# Computed ionisation energy and minimum direct gap for a set of sheets that contain chlorine

The table lists the ionisation energy and minimum direct gap of 8 sheets that contain chlorine, all calculated with r2SCAN+D3(BJ) in GPAW. The structures used here come from an earlier relaxation with PBE+D3(BJ).

\begin{tabular}{lrrr}
\hline
crystal & form & ionisation energy (eV) & minimum direct gap (eV) \\
\hline
Al2PCl & 2 layers & 6.30 & 2.129 \\
ZnCl2 & single layer & 8.12 & 4.997 \\
ZnCdCl4 & 3 layers & 8.18 & 4.494 \\
MgZnCl4 & 2 layers & 8.28 & 5.261 \\
CdCl2 & 4 layers & 8.34 & 4.247 \\
CaCdCl4 & 2 layers & 8.42 & 4.630 \\
Mg2ZnCl6 & single layer & 8.46 & 5.857 \\
CaCl2 & turned 180°, Cl over Cl & 8.47 & 6.463 \\
\hline
\end{tabular}

The minimum direct gap ranges from 2.129 eV for Al2PCl to 6.463 eV for CaCl2. There is a tendency for the ionisation energy to be higher in crystals whose minimum direct gap is larger. Compare ZnCl2 with CdCl2: a larger minimum direct gap for ZnCl2 (4.997 eV against 4.247 eV) comes with a lower ionisation energy (8.12 eV against 8.34 eV).